Below are 17 crystals that contain magnesium with their band gap and maximum zone-centre phonon frequency without LO shift. The values come from LDA calculations run in SIESTA.

| crystal | structure | band gap (eV) | max. phonon at Γ, no LO shift (cm⁻¹) |
|---|---|---|---|
| MgPbS2 | P4/mmm | 0.000 | 224.1 |
| MgF2 | rutile | 6.883 | 522.2 |
| MgHfF6 | R-3 | 7.527 | 707.5 |
| Mg2Ni | antifluorite | 0.000 | 270.3 |
| MgHgO2 | P3m1 | 0.000 | 603.9 |
| MgHfO3 | I4/mcm | 2.071 | 934.6 |
| Mg2AsI | R3m | 0.758 | 349.4 |
| MgHgTeSe | Pmm2 | 0.576 | 284.9 |
| MgPbS2 | R-3m | 0.749 | 267.9 |
| MgAu | CsCl type | 0.000 | 221.5 |
| Mg3SbH3 | Pm-3m | 1.273 | 576.6 |
| Mg2CdBi2 | P-3m1 | 0.000 | 215.4 |
| MgAl2S4 | spinel | 2.357 | 435.1 |
| MgHf2ZnO6 | R3 | 4.669 | 681.5 |
| MgHgS2 | R-3m | 1.390 | 390.0 |
| MgSe2 | I4/mmm | 0.000 | 180.6 |
| Mg4Te2SeS | P-42m | 1.919 | 324.2 |

As a rule here, the band gap is larger in crystals whose maximum zone-centre phonon frequency without LO shift is higher. MgHgO2 and Mg4Te2SeS go against this. Although MgHgO2 has the higher maximum zone-centre phonon frequency without LO shift of the two (603.9 cm⁻¹ and 324.2 cm⁻¹), its band gap of 0.000 eV is smaller than the 1.919 eV of Mg4Te2SeS. MgHfO3 has the highest maximum zone-centre phonon frequency without LO shift in the table, 934.6 cm⁻¹. The lowest maximum zone-centre phonon frequency without LO shift belongs to MgSe2, at 180.6 cm⁻¹.